Calculated lattice parameter b and formation energy of crystals of space group Immm that contain carbon

This table holds the lattice parameter b and formation energy for 11 crystals of space group Immm that contain carbon. None of it is measured: the numbers were computed with PET-OMAD-S, using UPET.

```json
[
  {"crystal": "Hf2Nb3CN4", "b (Å)": 4.40, "formation energy (eV/atom)": -1.3557},
  {"crystal": "Ti2Nb3CN4", "b (Å)": 4.31, "formation energy (eV/atom)": -1.3608},
  {"crystal": "Ta6VC7", "b (Å)": 4.41, "formation energy (eV/atom)": -0.6471},
  {"crystal": "ZrTa4C5", "b (Å)": 4.48, "formation energy (eV/atom)": -0.7666},
  {"crystal": "Ti3CN2", "b (Å)": 4.22, "formation energy (eV/atom)": -1.6674},
  {"crystal": "Nb3CN2", "b (Å)": 4.37, "formation energy (eV/atom)": -1.0462},
  {"crystal": "Zr2Nb3CN4", "b (Å)": 4.43, "formation energy (eV/atom)": -1.3405},
  {"crystal": "Zr2NbC3", "b (Å)": 4.59, "formation energy (eV/atom)": -0.8760},
  {"crystal": "ZrTi2C3", "b (Å)": 4.45, "formation energy (eV/atom)": -0.8648},
  {"crystal": "ZrW2C3", "b (Å)": 4.45, "formation energy (eV/atom)": -0.2464},
  {"crystal": "NbV3SiC3", "b (Å)": 4.53, "formation energy (eV/atom)": -0.0746}
]
```

The largest lattice parameter b belongs to Zr2NbC3, with 4.59 Å, and the smallest lattice parameter b to Ti3CN2, with 4.22 Å. On the whole, the lattice parameter b goes up as the formation energy goes up. Expect some exceptions. An exception to watch for is ZrW2C3. Its formation energy of -0.2464 eV/atom is above the -0.8760 eV/atom of Zr2NbC3, and still its lattice parameter b (4.45 Å) is smaller than that of Zr2NbC3 (4.59 Å). Split the table in two: the 5 crystals that contain nitrogen average 4.35 Å in lattice parameter b, and the rest average 4.49 Å. Look at Ti2Nb3CN4 4.31 Å, Zr2Nb3CN4 4.43 Å, Hf2Nb3CN4 4.40 Å. One element moves down its group each time, yet the lattice parameter b changes direction along the way.